## Band gaps for a set of crystals that contain strontium

Below are the band gaps for 14 crystals that contain strontium, calculated with PBE as implemented in VASP. The geometries used here come from an earlier relaxation with PBEsol. The mean atomic mass is included for reference and follows from the formula, not from any calculation.

```json
[
  {"crystal": "Sr2TiZnO6", "structure": "P4/mmm", "mean atomic mass (u)": 38, "band gap (eV)": 0.000},
  {"crystal": "RbSrFe4As4", "structure": "C2/m", "mean atomic mass (u)": 70, "band gap (eV)": 0.000},
  {"crystal": "Sr2NbBiTe6", "structure": "P-3m1", "mean atomic mass (u)": 124, "band gap (eV)": 0.000},
  {"crystal": "SrAl4", "structure": "I4/mmm", "mean atomic mass (u)": 39, "band gap (eV)": 0.000},
  {"crystal": "Sr3NbO4", "structure": "Pm-3m", "mean atomic mass (u)": 52, "band gap (eV)": 0.000},
  {"crystal": "SrTaNO2", "structure": "Pmc2_1", "mean atomic mass (u)": 63, "band gap (eV)": 1.172},
  {"crystal": "Sr2ScNbO6", "structure": "Pmm2", "mean atomic mass (u)": 41, "band gap (eV)": 1.485},
  {"crystal": "BaSrTi2O6", "structure": "P4/mmm", "mean atomic mass (u)": 42, "band gap (eV)": 1.832},
  {"crystal": "Sr2SnO4", "structure": "I4/mmm", "mean atomic mass (u)": 51, "band gap (eV)": 2.914},
  {"crystal": "SrHf2PbO6", "structure": "Fm-3m", "mean atomic mass (u)": 75, "band gap (eV)": 3.099},
  {"crystal": "SrHf2PbO6", "structure": "Pmm2", "mean atomic mass (u)": 75, "band gap (eV)": 3.417},
  {"crystal": "Sr2SeSO6", "structure": "P-1", "mean atomic mass (u)": 38, "band gap (eV)": 3.568},
  {"crystal": "BaSrHfSnO6", "structure": "F-43m", "mean atomic mass (u)": 62, "band gap (eV)": 4.122},
  {"crystal": "Sr3P2O8", "structure": "R-3m", "mean atomic mass (u)": 35, "band gap (eV)": 5.742}
]
```

Taking only the 11 crystals that contain oxygen, the average band gap is 2.486 eV, compared with 0.000 eV for those that do not. Comparing the band gap with the mean atomic mass row by row, no consistent pattern shows up.